**Computed density of states near the Fermi level and maximum atomic spin moment for point defects in crystals that contain iron**

The table lists density of states near the Fermi level and maximum atomic spin moment for 12 point defects in crystals that contain iron, calculated with PBE in CP2K. Before this step, each structure was relaxed with PBEsol.

```
crystal    crystal structure                                              defect  DOS within 0.4 eV of the Fermi level (states/eV per atom)  max. spin moment of an atom (μB)
Fe3CoNi2                P3m1                                            16.7% Pt                                                       0.85                             2.813
Fe8Co3Ni               Pm-3m                          In-doped, cell of 24 atoms                                                       0.79                             2.797
BaYFeCuO5               P4mm                                               20% N                                                       0.26                             2.796
FeCo2Ni               P4/mmm                                              25% Al                                                       0.96                             2.713
YAl8Fe4               I4/mmm  Fe-on-Al antisite (14-fold site), cell of 26 atoms                                                       0.58                             2.649
SrFeCO2               P4/mmm                                             16.7% N                                                       0.36                             2.399
LuFe2            cubic Laves                          Zn-doped, cell of 24 atoms                                                       0.87                             1.968
Fe2B                  I4/mcm                                              25% Mn                                                       0.83                             1.897
ZrFe2            cubic Laves                                              25% Ta                                                       0.91                             1.849
TaFe2               P6_3/mmc                                            12.5% Zn                                                       0.96                             1.583
Fe3CoB4                 Amm2                    C interstitial, cell of 25 atoms                                                       0.57                             1.010
TiFe               CsCl type                                            12.5% Co                                                       0.47                             0.657
```

The density of states near the Fermi level of the Fe-on-Al antisite in YAl8Fe4 and the C interstitial in Fe3CoB4 is almost equal, 0.58 states/eV per atom and 0.57 states/eV per atom. Their maximum atomic spin moment differs clearly: 2.649 μB against 1.010 μB. No clear link between density of states near the Fermi level and maximum atomic spin moment appears in these data. Averaged over the 3 crystals that contain nickel, density of states near the Fermi level is 0.87 states/eV per atom. Over the remaining crystals it is 0.65 states/eV per atom.